# Table of outward shift of the neighbours and maximum shift of a host atom for point defects in crystals that contain niobium

The table below lists outward shift of the neighbours and maximum shift of a host atom for 10 point defects in crystals that contain niobium. All values were calculated at the PBE level with VASP.

```
crystal     crystal structure                                               defect  mean outward shift of neighbours (Å)  max. shift of a host atom (Å)
K3TaNb2O9                P4mm            O vacancy (site 5 of 6), cell of 29 atoms                                 0.073                          0.119
Y2TaNbO8                   C2            Y vacancy (site 1 of 2), cell of 23 atoms                                 0.167                          0.266
Ba2TiNbO6              P4/mmm                         Ba vacancy, cell of 39 atoms                                 0.038                          0.220
TaNbP2                   Imm2  P vacancy (next to 4 Nb and 2 Ta), cell of 35 atoms                                 0.011                          0.053
NaLiNb2O6                  R3                  Na-on-Li antisite, cell of 40 atoms                                 0.075                          0.123
NbWMoSi6                 I4mm                         Nb vacancy, cell of 35 atoms                                -0.047                          0.077
LaNbSi2O8               I-4m2    Nb-on-Si antisite (site 1 of 2), cell of 36 atoms                                 0.168                          0.170
Li2NbMn3O8               C2/m                         Li vacancy, cell of 27 atoms                                 0.051                          0.291
LaScNb2O8                 I-4           Nb vacancy (site 1 of 2), cell of 23 atoms                                 0.514                          0.887
Nb5Si3               P6_3/mcm           Nb vacancy (8-fold site), cell of 31 atoms                                -0.088                          0.107
```

There is a tendency for the maximum shift of a host atom to be larger in crystals whose outward shift of the neighbours is larger, with some exceptions. The tendency does not hold for the Nb-on-Si antisite in LaNbSi2O8 compared with the Li vacancy in Li2NbMn3O8. With a larger outward shift of the neighbours (0.168 Å, against 0.051 Å for the Li vacancy in Li2NbMn3O8), the Nb-on-Si antisite in LaNbSi2O8 has a smaller maximum shift of a host atom, 0.170 Å against 0.291 Å. The same inconsistency appears for the O vacancy in K3TaNb2O9 relative to the Ba vacancy in Ba2TiNbO6. The O vacancy in K3TaNb2O9 has the larger outward shift of the neighbours (0.073 Å vs. 0.038 Å), whereas its maximum shift of a host atom is smaller (0.119 Å vs. 0.220 Å). For the 7 crystals in the table that contain oxygen, the maximum shift of a host atom averages 0.297 Å. The remaining crystals average 0.079 Å.